The table below lists the maximum shift of a host atom and gap between filled and empty levels of 15 point defects in crystals that contain oxygen. All values were calculated with PBEsol in VASP 6.6.1.

| crystal | crystal structure | defect | max. shift of a host atom (Å) | gap between filled and empty levels (eV) |
|---|---|---|---|---|
| MgCd3O4 | P-43m | Cd interstitial, cell of 33 atoms | 2.333 | 0.00 |
| Sc2GaInO6 | P-3m1 | O vacancy (next to 3 Ga and 1 Sc), cell of 29 atoms | 0.892 | 1.51 |
| ScInSiGeO7 | P1 | O vacancy (site 3 of 7), cell of 32 atoms | 0.722 | 2.59 |
| AlInO3 | Cm | In vacancy (4-fold site), cell of 29 atoms | 0.344 | 0.04 |
| MgZnO2 | R-3m | Li interstitial, cell of 29 atoms | 0.335 | 0.00 |
| ZnAl2O4 | spinel | Li interstitial, cell of 29 atoms | 0.307 | 0.00 |
| AlGa2InO6 | R3 | Ga vacancy (site 2 of 2), cell of 39 atoms | 0.249 | 0.00 |
| SiGeSn2O8 | I-4 | Ge-on-Sn antisite (4-fold site), cell of 24 atoms | 0.228 | 1.26 |
| SiGeO4 | I-4 | Cu interstitial, −2% biaxial strain in the (001) plane, cell of 31 atoms | 0.154 | 0.00 |
| BaLi2Ta2O7 | I4/mmm | Li vacancy, cell of 23 atoms | 0.107 | 0.00 |
| CaSnO3 | R-3 | Sn-on-Ca antisite, cell of 30 atoms | 0.091 | 1.32 |
| Si3GeO8 | Pmmm | O vacancy (site 2 of 4), cell of 35 atoms | 0.066 | 2.76 |
| ZrHf2TiO8 | P2 | Zr-on-Hf antisite (site 2 of 2), cell of 36 atoms | 0.025 | 3.01 |
| WO3 | ReO3 type | W vacancy, cell of 31 atoms | 0.021 | 0.00 |
| MgZn3O4 | Amm2 | Mg-on-Zn antisite (site 1 of 2), cell of 32 atoms | 0.015 | 1.24 |

No clear trend links the maximum shift of a host atom to the gap between filled and empty levels here. Of the crystals in the table, 3 contain aluminium. Their gap between filled and empty levels averages 0.01 eV, against 1.14 eV for the others.